Here we gather the calculated elastic constant C11, minimum optical phonon frequency and Debye temperature of 8 crystals that contain rhodium. Every value was obtained with MACE-MPA-0 using MACE.

```
crystal             C11 (GPa)  min. optical phonon at Γ (cm⁻¹)  elastic Debye temperature (K)
NbCo2Rh (P4/mmm)       373.83                            123.7                         474.02
TiCo3Rh3Mo (P-4m2)     351.62                            131.4                         481.36
PtRhW6 (P4/mmm)        344.63                             58.6                         262.50
Fe5NiRh4 (P4/m)        275.32                             71.8                         331.40
Al3Rh (Cu3Au type)     197.80                            129.2                         417.87
SrCaRh3O8 (R3m)        175.38                            115.5                         351.32
Li8RhO6 (P6_3cm)       125.50                             92.5                         530.21
LaInRh2Sb (I4mm)        94.01                             69.5                         189.43
```

- On the whole, the Debye temperature and the minimum optical phonon frequency rise together: where the Debye temperature is higher, the minimum optical phonon frequency is mostly higher too, with some exceptions.
- A counterexample is provided by Li8RhO6, whose Debye temperature of 530.21 K is higher than the 417.87 K of Al3Rh, while its minimum optical phonon frequency (92.5 cm⁻¹) is nevertheless lower than the 129.2 cm⁻¹ of Al3Rh.
- Of all the crystals in the table, TiCo3Rh3Mo has the highest minimum optical phonon frequency, at 131.4 cm⁻¹, whereas PtRhW6 has the lowest minimum optical phonon frequency, at 58.6 cm⁻¹.